# Computed lattice parameter a and density for crystals of space group P4/mmm that contain ruthenium

Below are calculated values for 13 crystals of space group P4/mmm that contain ruthenium. The table gives the lattice parameter a and density, computed with LAK in VASP.

| crystal | a (Å) | density (g/cm³) |
|---|---|---|
| TaCo2Ru | 3.75 | 12.533 |
| TaAlRu2 | 3.14 | 11.309 |
| Al2CoRu | 2.94 | 7.017 |
| TaNbRu2 | 3.10 | 11.877 |
| NbCo2Ru | 3.76 | 9.665 |
| NiRuSi4 | 3.87 | 5.323 |
| Ba2RuSnO6 | 4.10 | 7.001 |
| Ba2TaRuO6 | 4.11 | 7.786 |
| NiPt2Ru | 3.84 | 15.947 |
| BaSrRu2O6 | 4.03 | 6.657 |
| NbPtRu2 | 3.96 | 13.278 |
| Al2NiRu | 3.01 | 6.854 |
| SrRu2PbO6 | 4.00 | 7.675 |

Here the lattice parameter a and the density seem unrelated. Neither tracks the other in a clear way. The highest density belongs to NiPt2Ru, at 15.947 g/cm³. The lowest belongs to NiRuSi4, at 5.323 g/cm³.

The 4 crystals that contain oxygen have a mean density of 7.280 g/cm³. The others have a mean of 10.423 g/cm³. NbPtRu2 and SrRu2PbO6 have nearly the same lattice parameter a, 3.96 Å and 4.00 Å. Their densities differ clearly, with 13.278 g/cm³ against 7.675 g/cm³.